Each row is one of 17 crystals that contain indium. The columns hold the maximum zone-centre phonon frequency without LO shift and mean nearest-neighbour distance. We calculated them in tblite with GFN1-xTB.

| crystal | structure | max. phonon at Γ, no LO shift (cm⁻¹) | mean nearest-neighbour distance (Å) |
|---|---|---|---|
| InAs | zinc blende | 228.13 | 2.6347 |
| Ga2In2BiAs3 | P3m1 | 230.11 | 2.6053 |
| Ga2In2SbAs3 | R3m | 246.54 | 2.5385 |
| Ga5InAs6 | P3m1 | 256.61 | 2.4894 |
| In4As3P | Amm2 | 320.94 | 2.6037 |
| In4SbAsP2 | Amm2 | 322.30 | 2.6164 |
| In4As3P | Pc | 329.26 | 2.6036 |
| InP | zinc blende | 332.73 | 2.5872 |
| In3As2P | Cmc2_1 | 334.91 | 2.5964 |
| In6SbAs2P3 | P-4m2 | 337.55 | 2.6125 |
| In7As3P4 | R3m | 346.80 | 2.5883 |
| Ga2In3P5 | R3m | 368.43 | 2.4930 |
| Ga3InAsN3 | P3m1 | 471.78 | 2.1109 |
| AlIn3As3N | P3m1 | 551.10 | 2.3603 |
| In4BAsP4 | Imm2 | 561.08 | 2.4549 |
| InB3As4 | P-43m | 577.20 | 2.1716 |
| YGa4InN6 | Cm | 590.71 | 1.9734 |

Crystals with a larger mean nearest-neighbour distance tend to have a lower maximum zone-centre phonon frequency without LO shift. In6SbAs2P3 and Ga2In2SbAs3 break the pattern. In6SbAs2P3 has the larger mean nearest-neighbour distance, at 2.6125 Å against 2.5385 Å. Its maximum zone-centre phonon frequency without LO shift, 337.55 cm⁻¹, is higher than the 246.54 cm⁻¹ of Ga2In2SbAs3.